A comparison of distance to the site's neighbours, change in volume per atom and density of states near the Fermi level across niobium-doped crystals

The table below lists the distance to the site's neighbours, change in volume per atom and density of states near the Fermi level of 15 niobium-doped crystals, all calculated with PBE in the unnamed code.

| crystal | crystal structure | defect | mean distance to neighbours (Å) | change in volume (%) | DOS within 0.4 eV of the Fermi level (states/eV per atom) |
|---|---|---|---|---|---|
| TaFe2 | P6_3/mmc | Nb-doped, cell of 36 atoms | 2.842 | 0.070 | 1.296 |
| TiTaMo4 | Amm2 | Nb-doped, cell of 36 atoms | 2.953 | 0.328 | 0.684 |
| TaNi3 | Pmmn | Nb-doped, cell of 32 atoms | 2.609 | 0.020 | 0.642 |
| Ti2TaVSi4 | Pmm2 | Nb-doped, cell of 32 atoms | 2.820 | 1.212 | 0.568 |
| ReMoTe2S2 | Imm2 | Nb-doped, cell of 24 atoms | 2.394 | 1.112 | 0.471 |
| W | bcc | Nb-doped, cell of 32 atoms | 2.773 | 0.322 | 0.453 |
| Ti3Al2Mo3C4 | P3m1 | Nb-doped, cell of 48 atoms | 2.156 | 0.434 | 0.416 |
| HfTiSi2 | P2_1/m | Nb-doped, cell of 32 atoms | 2.685 | -0.754 | 0.377 |
| Zr7HfN8 | C2/m | Nb-doped, cell of 32 atoms | 2.301 | -0.683 | 0.345 |
| HfTi3C2N2 | Pm | Nb-doped, cell of 32 atoms | 2.184 | 0.798 | 0.324 |
| Ti2CN | P4/mmm | Nb-doped, cell of 32 atoms | 2.180 | 0.814 | 0.320 |
| HfTa2C3 | Immm | Nb-doped, cell of 30 atoms | 2.271 | 0.067 | 0.280 |
| IrWO5 | Amm2 | Nb-doped, cell of 28 atoms | 1.996 | 0.667 | 0.262 |
| Al5Mo | R-3c | Nb-doped, cell of 48 atoms | 2.816 | 0.620 | 0.237 |
| ReMoO6 | P4mm | Nb-doped, cell of 32 atoms | 1.996 | 2.058 | 0.166 |

In most cases a larger distance to the site's neighbours goes with a higher density of states near the Fermi level. One exception concerns Nb-doped Al5Mo and Nb-doped Ti3Al2Mo3C4. The distance to the site's neighbours is larger for Nb-doped Al5Mo (2.816 Å) than for Nb-doped Ti3Al2Mo3C4 (2.156 Å), while the density of states near the Fermi level of Nb-doped Al5Mo, at 0.237 states/eV per atom, is lower than that of Nb-doped Ti3Al2Mo3C4, at 0.416 states/eV per atom. The density of states near the Fermi level ranges from 0.166 states/eV per atom for Nb-doped ReMoO6 up to 1.296 states/eV per atom for Nb-doped TaFe2. Although the distance to the site's neighbours of Nb-doped TaFe2 (2.842 Å) is very close to that of Nb-doped Ti2TaVSi4 (2.820 Å), the density of states near the Fermi level is quite different: 1.296 states/eV per atom against 0.568 states/eV per atom.